### Computed change in volume per atom, distance to the site's neighbours and maximum gap near the Fermi level for a set of chlorine-doped crystals

Listed in this table are 9 chlorine-doped crystals, together with their change in volume per atom, distance to the site's neighbours and maximum gap near the Fermi level. All values were calculated with r2SCAN+D3(BJ)-ATM using the unnamed code.

| crystal | crystal structure | defect | change in volume (%) | mean distance to neighbours (Å) | max. gap near the Fermi level (eV) |
|---|---|---|---|---|---|
| MgSb2O6 | P4_2/mnm | Cl-doped, cell of 36 atoms | 5.07 | 2.373 | 1.646 |
| ZnO | wurtzite | Cl-doped, cell of 36 atoms | 3.88 | 2.395 | 1.247 |
| KNbO3 | Amm2 | Cl-doped, cell of 40 atoms | 2.83 | 2.491 | 2.033 |
| BeTe | zinc blende | Cl-doped, cell of 54 atoms | -0.59 | 2.524 | 2.150 |
| GaAgSe2 | I-42d | Cl-doped, cell of 32 atoms | 1.25 | 2.684 | 0.762 |
| Cd3SeS2 | P3m1 | Cl-doped, cell of 24 atoms | 2.38 | 2.766 | 1.055 |
| Ga4SnSb2Te | I-42m | Cl-doped, cell of 32 atoms | 0.34 | 2.776 | 0.348 |
| Sb2TeSe2 | R3m | Cl-doped, cell of 35 atoms | 1.22 | 3.108 | 0.542 |
| Bi2Se3 | R-3m | Cl-doped, cell of 35 atoms | 0.74 | 3.163 | 0.583 |

- In general, a larger distance to the site's neighbours is accompanied by a smaller change in volume per atom, though the relation is not strict.
- Compare Cl-doped Sb2TeSe2 and Cl-doped BeTe: the distance to the site's neighbours is larger for Cl-doped Sb2TeSe2 (3.108 Å against 2.524 Å), whereas the change in volume per atom of Cl-doped Sb2TeSe2 is larger (1.22 % against -0.59 %). This does not follow the tendency.
- Averaged over the 3 crystals that contain oxygen, the change in volume per atom amounts to 3.93 %. For the others, the average is 0.89 %.
- At the upper end of the range in change in volume per atom stands Cl-doped MgSb2O6, with 5.07 %. At the lower end stands Cl-doped BeTe, with -0.59 %.